## Computed densities of states near the Fermi level of selected crystals of the Cu3Au type

The table lists the densities of states near the Fermi level of 14 crystals of the Cu3Au type, calculated with rSCAN in GPAW 26.7.0. Input structures were relaxed with r2SCAN in a separate step. Unlike the other columns, the mean atomic mass follows from the chemical formula rather than from calculation.

| crystal | mean atomic mass (u) | DOS within 0.2 eV of the Fermi level (states/eV per atom) |
|---|---|---|
| InCu3 | 76.36 | 0.3 |
| YAl3 | 42.46 | 0.3 |
| InAg3 | 109.61 | 0.3 |
| InAu3 | 176.43 | 0.3 |
| TaZn3 | 94.27 | 0.3 |
| YIn3 | 108.34 | 0.5 |
| VCo3 | 56.94 | 0.7 |
| Nb3Sn | 99.36 | 1.0 |
| VRu3 | 88.54 | 1.1 |
| Ti3Sn | 65.58 | 1.2 |
| VMn3 | 53.94 | 1.4 |
| Pt3Ru | 171.58 | 1.5 |
| Pd3Ru | 105.08 | 1.5 |
| Ni3Ru | 69.29 | 1.7 |

The density of states near the Fermi level averages 1.4 states/eV per atom over the 4 entries that contain ruthenium and 0.6 states/eV per atom over all other entries. The data give no consistent trend linking density of states near the Fermi level to mean atomic mass.